### Crystals that contain gold compared by density of states near the Fermi level and Fermi velocity

For 7 crystals that contain gold, the table gives density of states near the Fermi level and Fermi velocity. The values come from RPBE calculations that I run in Elk. The geometries are those relaxed with PBEsol, a separate step with another method. Unlike the other columns, the mean atomic mass follows directly from the formula.

| crystal | structure | DOS within 0.2 eV of the Fermi level (states/eV per atom) | mean Fermi velocity (×10⁵ m/s) | mean atomic mass (u) |
|---|---|---|---|---|
| In2CuAu | P-3m1 | 0.430 | 9.978 | 123 |
| In2Au | antifluorite | 0.340 | 11.682 | 142 |
| Cu2AuSn | F-43m | 0.235 | 11.123 | 111 |
| AuAsPI | Pmm2 | 0.461 | 7.340 | 107 |
| CuAuGe2 | P-3m1 | 0.329 | 10.204 | 101 |
| AlCu2Au | Heusler | 0.261 | 12.357 | 88 |
| Al2Au | antifluorite | 0.299 | 11.008 | 84 |

AuAsPI has the highest density of states near the Fermi level in the table, 0.461 states/eV per atom, and Cu2AuSn the lowest, 0.235 states/eV per atom. As a rule, though not a strict one, a crystal with a higher Fermi velocity has a lower density of states near the Fermi level. Compare In2Au with Al2Au. The Fermi velocity is 11.682 ×10⁵ m/s for In2Au and 11.008 ×10⁵ m/s for Al2Au. The density of states near the Fermi level is 0.340 states/eV per atom and 0.299 states/eV per atom. So In2Au has the higher Fermi velocity and yet the higher density of states near the Fermi level.